# Computed effective hole mass and band gap for crystals that contain sulfur

This table lists the effective hole mass and band gap of 8 crystals that contain sulfur, calculated with PBEsol in FLEUR MaX-R8.1. These calculations start from structures that were relaxed with r2SCAN beforehand. Unlike the other columns, the mean atomic mass is simply worked out from each formula.

```json
[
  {"crystal": "SrCu2S2", "structure": "I4/mmm", "hole mass (mₑ)": 1.45, "band gap (eV)": 1.0, "mean atomic mass (u)": 55.8},
  {"crystal": "Li2YScS4", "structure": "C2/m", "hole mass (mₑ)": 0.78, "band gap (eV)": 1.6, "mean atomic mass (u)": 34.5},
  {"crystal": "LiIrS2", "structure": "P-3m1", "hole mass (mₑ)": 0.74, "band gap (eV)": 1.0, "mean atomic mass (u)": 65.8},
  {"crystal": "Li2ScBiS4", "structure": "C2/m", "hole mass (mₑ)": 0.68, "band gap (eV)": 1.5, "mean atomic mass (u)": 49.5},
  {"crystal": "ScAgS2", "structure": "P3m1", "hole mass (mₑ)": 0.44, "band gap (eV)": 1.4, "mean atomic mass (u)": 54.2},
  {"crystal": "Zn3SeS2", "structure": "I-4m2", "hole mass (mₑ)": 0.32, "band gap (eV)": 1.6, "mean atomic mass (u)": 56.5},
  {"crystal": "Cd3SeS2", "structure": "Imm2", "hole mass (mₑ)": 0.23, "band gap (eV)": 0.7, "mean atomic mass (u)": 80.1},
  {"crystal": "ScAg2BiS4", "structure": "P2/m", "hole mass (mₑ)": 0.23, "band gap (eV)": 0.7, "mean atomic mass (u)": 74.7}
]
```

The band gap and the mean atomic mass mostly move in opposite directions, so a larger band gap usually means a lower mean atomic mass. Zn3SeS2 doesn't follow this tendency: its band gap is larger than that of ScAgS2 (1.6 eV against 1.4 eV), yet its mean atomic mass is higher (56.5 u against 54.2 u).